# Work function, surface energy and mean nearest-neighbour distance calculated for films that contain indium

The table lists the work function, surface energy and mean nearest-neighbour distance of 7 films that contain indium, as calculated with r2SCAN in the unnamed code.

| crystal | crystal structure | film | work function (eV) | surface energy (J/m²) | mean nearest-neighbour distance (Å) |
|---|---|---|---|---|---|
| InSn(010) | C2/m | 11.8 Å | 3.9 | 0.31 | 3.1850 |
| In5Ag2(100) | C2/m | 5.0 Å | 4.1 | 0.51 | 2.9986 |
| Mg3ZnIn2(010) | P-62m | 9.9 Å | 3.6 | 0.60 | 2.9335 |
| InMo3Te3(0001) | P6_3/m | 6.9 Å | 4.5 | 0.81 | 2.7742 |
| In2Ir(110) | antifluorite | 4.5 Å | 4.3 | 1.11 | 2.6446 |
| InNiAg(100) | I4mm | 7.9 Å | 4.2 | 1.19 | 2.5973 |
| InB3Sb2P2(11-20) | R3m | 5.6 Å | 5.1 | 0.80 | 2.1143 |

Where the surface energy is higher, the mean nearest-neighbour distance is, as a rule, smaller. Against this trend, the mean nearest-neighbour distance of In2Ir(110) (2.6446 Å) is larger than that of InB3Sb2P2(11-20) (2.1143 Å), even though the surface energy of In2Ir(110) (1.11 J/m²) is higher than that of InB3Sb2P2(11-20) (0.80 J/m²). Of all entries, the surface energy is highest for InNiAg(100) (1.19 J/m²) and lowest for InSn(010) (0.31 J/m²).